Work function and density of states near the Fermi level: films with (100) faces

Each of the 13 films with (100) faces in this table has its work function and density of states near the Fermi level given, calculated with optB88-vdW in CP2K 2026.2. The crystal structures were relaxed beforehand with r2SCAN, a different method from the one used here.

```
crystal         crystal structure    film  work function (eV)  DOS within 0.2 eV of the Fermi level (states/eV per atom)
Sr2AlPd2(100)                Fdd2   7.7 Å               3.032                                                        0.7
Nb2C(100)                    Pnma  21.7 Å               3.466                                                        0.5
SrPd2Ge2(100)              I4/mmm   6.5 Å               3.757                                                        0.5
Nb8Au(100)                 I4/mmm  19.3 Å               4.043                                                        1.1
SrCu2Sb2(100)              P4/nmm   6.8 Å               4.236                                                        0.4
Ta8Pt(100)                 I4/mmm  14.4 Å               4.237                                                        0.9
TaWN2(100)                   Imm2   4.3 Å               4.394                                                        0.9
NbWSi2Ge2(100)               C2/m  12.2 Å               4.402                                                        0.6
W5Mo(100)                    C2/m  18.9 Å               4.444                                                        0.7
TiTa2Si2(100)              P4/mbm   9.9 Å               4.490                                                        0.8
NiSi(100)                    Pmmn  13.3 Å               4.846                                                        0.3
WSiGe(100)                   I4mm   6.5 Å               4.908                                                        0.7
RuB2(100)                    Pmmn   5.7 Å               5.274                                                        0.4
```

Between the density of states near the Fermi level and the work function there is no clear pattern here. Of the crystals here, 3 contain strontium. The work function averages 3.675 eV among them and 4.450 eV among the rest.